Below are 18 films that contain hafnium with their surface energy and density of states near the Fermi level. All values were calculated with PBEsol using Quantum ESPRESSO 7.5.

| crystal | crystal structure | film | surface energy (J/m²) | DOS within 0.2 eV of the Fermi level (states/eV per atom) |
|---|---|---|---|---|
| HfC(001) | rock salt | 20.7 Å | 1.96 | 0.12 |
| HfTi2CN2(110) | I4/mmm | 8.8 Å | 1.40 | 0.30 |
| HfTiNb2C4(010) | C2/m | 7.9 Å | 3.59 | 0.32 |
| HfNbO4(100) | P-42_1m | 7.2 Å | 1.13 | 0.41 |
| Hf2NbN3(001) | Immm | 14.2 Å | 2.98 | 0.44 |
| Zr3Hf2N5(010) | Immm | 4.5 Å | 1.68 | 0.48 |
| HfTi2N2O(110) | I4mm | 8.7 Å | 1.33 | 0.51 |
| HfNbC2(10-10) | R-3m | 5.5 Å | 3.90 | 0.57 |
| HfTiSi3Ge(100) | C2 | 6.5 Å | 1.90 | 0.58 |
| Hf3C2N(001) | Immm | 4.9 Å | 4.29 | 0.63 |
| HfTaSi2(11-20) | R-3m | 5.5 Å | 2.15 | 0.69 |
| Hf3Ge2(100) | P4/mbm | 14.2 Å | 2.37 | 0.81 |
| ZrHfSi2(010) | Pmc2_1 | 5.2 Å | 2.51 | 1.01 |
| Hf2GaSi(100) | Pmn2_1 | 3.7 Å | 2.17 | 1.12 |
| Hf4ZnAu(100) | C2/m | 17.0 Å | 2.75 | 1.14 |
| HfV3(100) | Cmmm | 9.2 Å | 2.11 | 1.26 |
| ScHfSi(10-10) | P6_3/mmc | 4.0 Å | 1.65 | 1.56 |
| Hf4CuAg(100) | C2/m | 11.3 Å | 2.86 | 1.58 |

Here surface energy and density of states near the Fermi level vary without a clear connection. The mean density of states near the Fermi level is 0.39 states/eV per atom among the 5 crystals that contain carbon and 0.89 states/eV per atom among the rest.